Mean nearest-neighbour distance and density computed for crystals that contain selenium

The table below lists the mean nearest-neighbour distance and density of 9 crystals that contain selenium, calculated with PBE in Quantum ESPRESSO 7.5. Note on the columns: the mean atomic mass is obtained from the formula, not from the calculations.

```
crystal     structure  mean atomic mass (u)  mean nearest-neighbour distance (Å)  density (g/cm³)
OsSe2            Pa-3                   116                                2.495           10.671
PbSe        rock salt                   143                                3.106            7.927
Pb2SeS           Pmmm                   131                                3.025            7.643
La3Se2S          Immm                   101                                2.977            6.118
GaSb3Te5Se         Pm                   115                                2.883            5.948
Sn2SeS         P4/mmm                    87                                2.975            5.484
CuSeS          Pca2_1                    58                                2.285            5.378
BaSeO4           Pnma                    47                                1.842            4.662
Y4P2Se3         P-43m                    73                                2.756            3.747
```

The mean nearest-neighbour distance ranges from 1.842 Å for BaSeO4 to 3.106 Å for PbSe. A larger mean nearest-neighbour distance mostly goes with a higher mean atomic mass in this table. Compare Sn2SeS and OsSe2: the mean nearest-neighbour distance is 2.975 Å for Sn2SeS and 2.495 Å for OsSe2, so Sn2SeS has the larger mean nearest-neighbour distance. Its mean atomic mass, however, is lower: 87 u against 116 u. The mean nearest-neighbour distance hardly separates Pb2SeS (3.025 Å) from Sn2SeS (2.975 Å). The mean atomic mass does: 131 u against 87 u. The volumes from PBE are usually slightly above measured values, which makes the densities slightly too low.